For 8 crystals that contain scandium we calculated band gaps with PBEsol, using GPAW, and collected the results in the table. These calculations start from structures that had already been relaxed with PBE. Mean atomic masses are listed for reference. They follow from the formula alone.

```
crystal,structure,mean atomic mass (u),band gap (eV)
Sc2GeTe4,I-4m2,96,0.253
MgSc3Ag4,Im-3m,74,0.000
ScNi5,P6/mmm,56,0.000
Sc4AlInFe2,Pmmm,54,0.000
Sc2TaNbN4,P-6m2,52,0.000
ScAlInN3,Imm2,38,1.815
ScAl2Ga2N5,Cm,31,2.003
Sc2O3,P-3m1,28,3.295
```

The mean atomic mass and the band gap tend to move in opposite directions: a higher mean atomic mass usually comes with a smaller band gap. Compare Sc2GeTe4 with Sc4AlInFe2. With 96 u, Sc2GeTe4 has a higher mean atomic mass than Sc4AlInFe2 (54 u), and still its band gap of 0.253 eV is larger than that of Sc4AlInFe2, which is 0.000 eV.

As usual for PBEsol, the calculated band gaps are likely smaller than the measured ones. Calculations like these leave open whether every crystal can be made, and a few of them exist only on paper.